The unnamed code was used with r2SCAN to calculate the c-axis phonon-limited resistivity at 300 K, c-axis product of resistivity and mean free path, formation energy and basal-plane Drude plasma energy of the 8 crystals of three elements tabulated below.

```json
[
  {"crystal": "Hf2TiC3", "structure": "I4/mmm", "c-axis phonon-limited resistivity at 300 K (μΩ cm)": 19.5, "c-axis product of resistivity and mean free path (×10⁻¹⁶ Ω m²)": 26.9, "formation energy (eV/atom)": -1.0584, "basal-plane Drude plasma energy (eV)": 3.27},
  {"crystal": "LaRh2Ge2", "structure": "I4/mmm", "c-axis phonon-limited resistivity at 300 K (μΩ cm)": 12.9, "c-axis product of resistivity and mean free path (×10⁻¹⁶ Ω m²)": 10.6, "formation energy (eV/atom)": -0.9694, "basal-plane Drude plasma energy (eV)": 3.24},
  {"crystal": "Ta3VN2", "structure": "P3m1", "c-axis phonon-limited resistivity at 300 K (μΩ cm)": 20.6, "c-axis product of resistivity and mean free path (×10⁻¹⁶ Ω m²)": 9.4, "formation energy (eV/atom)": -0.9131, "basal-plane Drude plasma energy (eV)": 4.91},
  {"crystal": "Ti2RuMo", "structure": "P4/mmm", "c-axis phonon-limited resistivity at 300 K (μΩ cm)": 12.9, "c-axis product of resistivity and mean free path (×10⁻¹⁶ Ω m²)": 8.6, "formation energy (eV/atom)": -0.4461, "basal-plane Drude plasma energy (eV)": 6.84},
  {"crystal": "Al3NiCu2", "structure": "P4/mmm", "c-axis phonon-limited resistivity at 300 K (μΩ cm)": 7.5, "c-axis product of resistivity and mean free path (×10⁻¹⁶ Ω m²)": 12.9, "formation energy (eV/atom)": -0.3775, "basal-plane Drude plasma energy (eV)": 6.46},
  {"crystal": "TaAlC2", "structure": "R-3m", "c-axis phonon-limited resistivity at 300 K (μΩ cm)": 32.6, "c-axis product of resistivity and mean free path (×10⁻¹⁶ Ω m²)": 20.5, "formation energy (eV/atom)": -0.2578, "basal-plane Drude plasma energy (eV)": 4.70},
  {"crystal": "WMoC", "structure": "P3m1", "c-axis phonon-limited resistivity at 300 K (μΩ cm)": 10.0, "c-axis product of resistivity and mean free path (×10⁻¹⁶ Ω m²)": 6.3, "formation energy (eV/atom)": -0.0455, "basal-plane Drude plasma energy (eV)": 6.24},
  {"crystal": "Cu2SnSb", "structure": "P-6m2", "c-axis phonon-limited resistivity at 300 K (μΩ cm)": 12.8, "c-axis product of resistivity and mean free path (×10⁻¹⁶ Ω m²)": 11.7, "formation energy (eV/atom)": 0.0122, "basal-plane Drude plasma energy (eV)": 7.49}
]
```

- At 0.0122 eV/atom, the formation energy of Cu2SnSb is the highest in the table, whereas that of Hf2TiC3, at -1.0584 eV/atom, is the lowest.
- As a rule, though not without exception, a higher basal-plane Drude plasma energy is accompanied by a higher formation energy in this set.
- The trend does not hold for Ti2RuMo and TaAlC2. Although Ti2RuMo has the higher basal-plane Drude plasma energy of the two (6.84 eV versus 4.70 eV), its formation energy of -0.4461 eV/atom is lower than that of TaAlC2 (-0.2578 eV/atom).